Band gaps of crystals that contain sodium

Listed are 9 crystals that contain sodium with their band gaps, as calculated with LDA (VWN) in FLEUR MaX-R8.1. All structures had been relaxed with PBE+D3(BJ) before these calculations. The mean atomic mass is derived from the formula rather than computed.

```
crystal,mean atomic mass (u),band gap (eV)
Na2Tl2Br2O (I4/mmm),90,0.55
NaI (P6_3/mmc),75,3.28
NaI (Cmmm),75,2.20
NaI (rock salt),75,3.47
NaI (I4_1/amd),75,2.37
NaTi3Se6 (P-3m1),64,0.00
NaLiNbSe2 (P3m1),56,0.00
NaLiNbS2 (P3m1),37,0.00
NaLiNbO2 (P3m1),31,0.00
```

In most cases, the mean atomic mass increases as the band gap does. Against this tendency, NaI (P6_3/mmc) has a larger band gap than Na2Tl2Br2O (3.28 eV against 0.55 eV) and still a lower mean atomic mass (75 u against 90 u).